### Calculated mean nearest-neighbour distance, effective electron mass, minimum direct gap and density of crystals that contain silver

The table lists the mean nearest-neighbour distance, effective electron mass, minimum direct gap and density of 8 crystals that contain silver, calculated with r2SCAN in VASP. Calculations of this kind do not show whether all of these crystals can be made. Some exist only on paper.

```
crystal     structure  mean nearest-neighbour distance (Å)  electron mass (mₑ)  minimum direct gap (eV)  density (g/cm³)
NaAgS          I4/mmm                                 2.48                 0.5                      2.9            3.280
KAgGeS3          P2_1                                 2.41                 0.5                      2.4            3.449
ZnAgAsO4          I-4                                 1.84                 0.3                      1.9            5.061
Ag3AsS3           R3c                                 2.35                 0.5                      1.8            5.416
Sr2AgAuO4        C2/m                                 2.17                 1.3                      1.8            7.200
Cu7AgO4          C2/m                                 1.86                 2.1                      0.7            6.337
CdAg2SiTe4      I-42m                                 2.64                 0.1                      0.6            5.705
InAgSe2         I-42d                                 2.62                 0.1                      0.4            5.629
```

As a rule, the density is lower where the minimum direct gap is larger. Against this, Sr2AgAuO4 has a larger minimum direct gap than InAgSe2 (1.8 eV against 0.4 eV) but a higher density (7.200 g/cm³ against 5.629 g/cm³).